For this part of the work we calculated the electron affinity and band gap of 11 single layers, using HSE06+D3(BJ) as implemented in the unnamed code, and the results are collected in the table below. The structures used here were relaxed beforehand with r2SCAN+D3(BJ).

```
crystal,electron affinity (eV),band gap (eV)
Hf2Te3S,4.7,0.30
HfTi2Se6,5.1,0.50
Nb3ReSe8,5.2,0.57
In2Bi2Sb2Te9,4.6,0.73
TiGeTe6,4.2,0.81
GeBiTe3,4.0,1.63
ScSiSe3,4.6,2.18
Ge3As2P,3.6,2.31
Al2GaTe3,3.0,2.39
Pt2Sn3S10,4.4,2.59
Sn2O3,3.0,2.86
```

- The band gap ranges from 0.30 eV for Hf2Te3S up to 2.86 eV for Sn2O3.
- There is a general tendency for the electron affinity to be smaller where the band gap is larger, even if not every crystal follows it.
- This tendency does not hold everywhere. Nb3ReSe8 has a larger band gap than Hf2Te3S (0.57 eV against 0.30 eV), yet its electron affinity of 5.2 eV is larger than the 4.7 eV of Hf2Te3S.